### Computed density and mean nearest-neighbour distance of crystals of space group R-3m that contain molybdenum

For 7 crystals of space group R-3m that contain molybdenum, the table reports density and mean nearest-neighbour distance. All entries come from rSCAN calculations run in VASP.

| crystal | density (g/cm³) | mean nearest-neighbour distance (Å) |
|---|---|---|
| MoB3 | 5.83 | 1.8698 |
| Ta2MoB6 | 10.69 | 1.9663 |
| CrMoC2 | 7.39 | 2.1158 |
| W2Mo3 | 13.44 | 2.7038 |
| TaMo2B6 | 9.08 | 1.9478 |
| IrMo | 16.10 | 2.7463 |
| W3Mo | 17.13 | 2.7314 |

Among all entries, W3Mo shows the highest density (17.13 g/cm³) and MoB3 the lowest (5.83 g/cm³). Crystals with a larger mean nearest-neighbour distance mostly have a higher density as well, though not without exceptions. CrMoC2 and Ta2MoB6 run against this tendency: CrMoC2 has the larger mean nearest-neighbour distance of the two (2.1158 Å against 1.9663 Å), yet its density is lower (7.39 g/cm³ against 10.69 g/cm³).